**Calculated minimum direct gap, ionisation energy and electron affinity for films that contain tin**

The table lists the minimum direct gap, ionisation energy and electron affinity of 10 films that contain tin, calculated with WC in SIESTA 5.4.2. Structural relaxation was done separately, with PBEsol.

| crystal | crystal structure | film | minimum direct gap (eV) | ionisation energy (eV) | electron affinity (eV) |
|---|---|---|---|---|---|
| CdSnP2(11-20) | P3m1 | 6.2 Å | 0.46 | 5.250 | 5.1 |
| GeSn2Te2Se(11-20) | P3m1 | 6.4 Å | 0.56 | 4.541 | 4.2 |
| CdSnTe2(11-20) | R-3m | 4.4 Å | 1.34 | 4.861 | 4.0 |
| Ge5Sn(010) | Imm2 | 12.4 Å, H-capped | 0.50 | 4.133 | 3.8 |
| Ge2Sn(11-20) | P3m1 | 8.5 Å, H-capped | 0.88 | 4.401 | 3.6 |
| Ge3Sn(110) | C2/m | 8.0 Å, H-capped | 1.13 | 4.652 | 3.5 |
| Si3Sn(11-20) | R3m | 8.1 Å, H-capped | 1.10 | 4.601 | 3.5 |
| Si4GeSn(010) | Cm | 4.0 Å, H-capped | 2.01 | 4.981 | 3.0 |
| Si2Ge3Sn(11-20) | P3m1 | 4.1 Å, H-capped | 2.13 | 4.944 | 2.9 |
| SiGe2Sn(11-20) | P3m1 | 4.1 Å, H-capped | 2.89 | 5.343 | 2.7 |

In this set, the minimum direct gap is largest for SiGe2Sn(11-20) (2.89 eV) and smallest for CdSnP2(11-20) (0.46 eV). On the whole, entries whose electron affinity is larger show a smaller minimum direct gap.

CdSnTe2(11-20) runs against this trend: its electron affinity is larger than that of Ge2Sn(11-20) (4.0 eV against 3.6 eV), yet its minimum direct gap, at 1.34 eV, is larger than the 0.88 eV of Ge2Sn(11-20). The 4 crystals that contain silicon have a mean minimum direct gap of 2.03 eV, the others 0.81 eV.